# Table of defect formation energy and gap between filled and empty levels for point defects in crystals that contain gallium

The table below holds the defect formation energy and gap between filled and empty levels for 12 point defects in crystals that contain gallium. All values are computed with r2SCAN in VASP.

| crystal | crystal structure | defect | defect formation energy (eV) | gap between filled and empty levels (eV) |
|---|---|---|---|---|
| Al5GaAs3P3 | P3m1 | As-on-P antisite (site 3 of 3), cell of 48 atoms | 0.217 | 1.64 |
| ScAl2GaSe6 | R3 | Ga-on-Al antisite (site 1 of 2), cell of 40 atoms | 1.096 | 0.95 |
| GaInAs2 | Amm2 | Ga-on-In antisite (site 3 of 3), cell of 32 atoms | -0.086 | 0.28 |
| Ga2In6As7P | Pm | As-on-In antisite (site 4 of 6), cell of 32 atoms | 2.140 | 0.21 |
| Ga4In3Sb6As | Cm | As-on-Ga antisite (site 1 of 4), cell of 28 atoms | 1.524 | 0.13 |
| AlGa2In5Sb8 | Amm2 | In-on-Sb antisite (next to 2 Ga and 2 In), cell of 32 atoms | 1.432 | 0.00 |
| Ga3Sb2As | Imm2 | Sb interstitial, cell of 31 atoms | 3.432 | 0.00 |
| GaIn3P4 | Amm2 | P vacancy (next to 1 Ga and 3 In), cell of 31 atoms | 2.788 | 0.00 |
| Al2Ga3InSb6 | Cm | Sb-on-Ga antisite (site 2 of 2), cell of 36 atoms | 1.897 | 0.00 |
| Ga3AsP2 | Cm | Ga-on-As antisite (site 1 of 2), cell of 36 atoms | 2.571 | 0.00 |
| GaIn4P5 | R3m | In-on-P antisite (site 1 of 5), cell of 30 atoms | 3.045 | 0.00 |
| Ga2InP3 | I-4m2 | Ga vacancy, cell of 29 atoms | 4.920 | 0.00 |

In this table the Ga vacancy in Ga2InP3 reaches the highest defect formation energy, 4.920 eV, while the Ga-on-In antisite in GaInAs2 has the lowest defect formation energy, -0.086 eV. I see a tendency for crystals with a higher defect formation energy to have a smaller gap between filled and empty levels, with some exceptions. Against this tendency, the gap between filled and empty levels of the As-on-In antisite in Ga2In6As7P (0.21 eV) is larger than that of the In-on-Sb antisite in AlGa2In5Sb8 (0.00 eV), although the As-on-In antisite in Ga2In6As7P has a higher defect formation energy (2.140 eV against 1.432 eV). The 4 crystals that contain aluminium have a mean defect formation energy of 1.161 eV, the others one of 2.542 eV. Defect energies in this data set refer to neutral defects, with atoms exchanged with the pure elements.